## Band gap and effective electron mass in a set of crystals of space group Cm

For 13 crystals of space group Cm, the band gap and effective electron mass were calculated with PBE, using VASP, and the results are collected in the following table.

| crystal | band gap (eV) | electron mass (mₑ) |
|---|---|---|
| Al2Ga4Sb2AsP3 | 0.40 | 0.066 |
| Zn5Se2S3 | 1.54 | 0.134 |
| Al2GaIn5As2P6 | 0.41 | 0.056 |
| AlIn2As2P | 0.46 | 0.040 |
| Ag10P2S8I3Cl | 1.21 | 0.206 |
| Ga3As2P | 0.57 | 0.042 |
| LuIn3O6 | 1.47 | 0.215 |
| Na2Sb2TeS3 | 0.87 | 0.218 |
| LuScTa2O8 | 3.63 | 1.016 |
| YSc2In2N5 | 1.23 | 0.458 |
| Mg6Te5S | 1.99 | 0.216 |
| Al2Ga3In3N8 | 0.75 | 0.117 |
| YSc2AlIn2N6 | 1.67 | 0.307 |

In general, a larger band gap goes together with a larger effective electron mass. Not every pair follows this pattern. For Zn5Se2S3 the band gap is 1.54 eV and for Na2Sb2TeS3 it is 0.87 eV, so Zn5Se2S3 has the larger band gap, yet the effective electron mass of Zn5Se2S3, 0.134 mₑ, is smaller than the 0.218 mₑ of Na2Sb2TeS3. Separating the 3 crystals that contain scandium from the others gives mean effective electron masses of 0.594 mₑ and 0.131 mₑ, respectively.